## Results for crystals of space group P4/mmm (transverse speed of sound and longitudinal speed of sound)

What follows are calculated transverse speed of sound and longitudinal speed of sound for 13 crystals of space group P4/mmm. I did the calculations in VASP at the PBEsol level.

```
crystal  transverse speed of sound (km/s)  longitudinal speed of sound (km/s)
Sc3AlN4                               6.2                              10.134
FeRu                                  4.1                               7.171
CaZnO2                                4.0                               7.091
BaTaPO2                               3.3                               5.786
NbMo2                                 3.2                               6.223
Na2HCl                                3.0                               5.107
Sc2CuRu                               2.9                               5.576
TiZnIr2                               2.5                               5.008
Sc2CuAg                               2.4                               4.868
CaSnSe2                               2.4                               4.298
Ga2Cu                                 2.1                               4.218
In2TeSe                               1.9                               3.543
LaPdPb2                               1.6                               3.145
```

Where the longitudinal speed of sound is higher, the transverse speed of sound is mostly higher as well. One case that goes against this is NbMo2 and BaTaPO2: NbMo2 has the higher longitudinal speed of sound of the two (6.223 km/s against 5.786 km/s), yet its transverse speed of sound of 3.2 km/s is lower than the 3.3 km/s of BaTaPO2. Among the 3 crystals that contain scandium, the mean longitudinal speed of sound is 6.859 km/s, compared with 5.159 km/s for the remaining ones.